Each row gives the calculated mean nearest-neighbour distance, density, band gap and formation energy for one of 16 crystals that contain scandium. The calculations used PBEsol, run in VASP.

| crystal | structure | mean nearest-neighbour distance (Å) | density (g/cm³) | band gap (eV) | formation energy (eV/atom) |
|---|---|---|---|---|---|
| Y2Sc2AlInAs6 | P2/m | 2.76 | 5.5 | 0.0 | -0.91 |
| ScTi7 | P-6m2 | 2.86 | 4.6 | 0.0 | 0.03 |
| LuScBiP | P2/m | 2.77 | 8.3 | 0.0 | -1.11 |
| ScTi6Ta | P-6m2 | 2.86 | 6.1 | 0.0 | 0.06 |
| CsScBr2Cl | P4/mmm | 2.82 | 4.2 | 0.0 | -1.85 |
| YScAl4 | Pmma | 2.84 | 3.6 | 0.0 | -0.52 |
| Sc2V2CuPt | P4/mmm | 2.71 | 7.8 | 0.0 | -0.12 |
| YScAl2As4 | R-3m | 2.67 | 5.1 | 0.0 | -0.79 |
| YSc2AlN4 | Cccm | 2.19 | 4.7 | 0.3 | -1.67 |
| ScIn6BN8 | P-42m | 1.97 | 6.5 | 0.4 | -0.26 |
| Y4ScInN6 | P-6m2 | 2.26 | 5.2 | 0.9 | -1.46 |
| Cs2ScCuCl6 | P-3m1 | 2.71 | 3.6 | 1.7 | -1.84 |
| ScInO3 | Cc | 2.09 | 5.8 | 2.4 | -2.56 |
| Sc3Al2GaN6 | P3m1 | 1.96 | 3.8 | 2.6 | -1.42 |
| ScAlSb2O6 | R3m | 1.96 | 5.3 | 3.1 | -2.32 |
| La2ScAlO6 | P4/mcc | 2.04 | 6.2 | 3.3 | -3.50 |

A larger band gap generally goes with a smaller mean nearest-neighbour distance. Cs2ScCuCl6 and YSc2AlN4 depart from this. Cs2ScCuCl6 has the larger band gap (1.7 eV against 0.3 eV), yet its mean nearest-neighbour distance is larger (2.71 Å against 2.19 Å).